This table holds the mean nearest-neighbour distance and maximum zone-centre phonon frequency without LO shift of 7 crystals that contain scandium. All values were computed in the unnamed plane-wave code at the PBEsol level.

```
crystal     structure  mean nearest-neighbour distance (Å)  max. phonon at Γ, no LO shift (cm⁻¹)
Sc2GeTe3Se       Imm2                               2.7934                                 232.4
MgSc        CsCl type                               3.0855                                 265.1
Sc2S3            C2/m                               2.4931                                 369.3
Sc4GaN5          Immm                               2.1940                                 658.4
CaSc2ZrO6      P4/mmm                               2.1170                                 801.6
Sc2BN3         P4/mmm                               1.8684                                 925.5
BaScBO3F2       P-62c                               1.8029                                1244.8
```

On the whole, the mean nearest-neighbour distance falls as the maximum zone-centre phonon frequency without LO shift rises: where the maximum zone-centre phonon frequency without LO shift is higher, the mean nearest-neighbour distance tends to be smaller. Compare MgSc and Sc2GeTe3Se: the maximum zone-centre phonon frequency without LO shift is 265.1 cm⁻¹ for MgSc and 232.4 cm⁻¹ for Sc2GeTe3Se, while the mean nearest-neighbour distance is 3.0855 Å and 2.7934 Å. So here the higher maximum zone-centre phonon frequency without LO shift goes with the larger mean nearest-neighbour distance.